### Crystals with the half-Heusler structure and their lattice parameter a, density, Fermi velocity and density of states near the Fermi level

Below are 10 crystals with the half-Heusler structure. The columns give their lattice parameter a, density, Fermi velocity and density of states near the Fermi level. These values come from r2SCAN calculations in the unnamed code.

| crystal | a (Å) | density (g/cm³) | mean Fermi velocity (×10⁵ m/s) | DOS within 0.2 eV of the Fermi level (states/eV per atom) |
|---|---|---|---|---|
| PdGeAs | 6.07 | 7.556 | 7.35 | 0.53 |
| DyPtBi | 6.72 | 12.424 | 0.49 | 2.52 |
| MgZnSn | 6.38 | 5.340 | 9.02 | 0.19 |
| LiInSn | 6.49 | 5.838 | 11.42 | 0.42 |
| PtWSi | 5.90 | 13.170 | 2.94 | 1.12 |
| MnNiSb | 5.89 | 7.655 | 7.72 | 0.29 |
| MgNiSb | 6.03 | 6.193 | 6.88 | 0.47 |
| PtGeAs | 6.07 | 10.182 | 8.04 | 0.44 |
| NiGeAs | 5.76 | 7.150 | 6.52 | 0.54 |
| YPtSn | 6.62 | 9.227 | 3.36 | 0.96 |

Of all crystals here, PtWSi has the highest density. Its value is 13.170 g/cm³. The lowest density is that of MgZnSn, at 5.340 g/cm³. The density mostly grows with the density of states near the Fermi level. A few crystals may break this pattern. MgNiSb and MnNiSb go against this tendency. MgNiSb has the higher density of states near the Fermi level, 0.47 states/eV per atom against 0.29 states/eV per atom. Yet its density is lower, 6.193 g/cm³ against 7.655 g/cm³. NiGeAs and PtGeAs likewise go against the tendency. The density of states near the Fermi level of NiGeAs (0.54 states/eV per atom) is higher than that of PtGeAs (0.44 states/eV per atom). Even so, the density of NiGeAs (7.150 g/cm³) is lower than that of PtGeAs (10.182 g/cm³). The mean density is 11.251 g/cm³ for the 4 crystals that contain platinum. It is 6.622 g/cm³ for the others.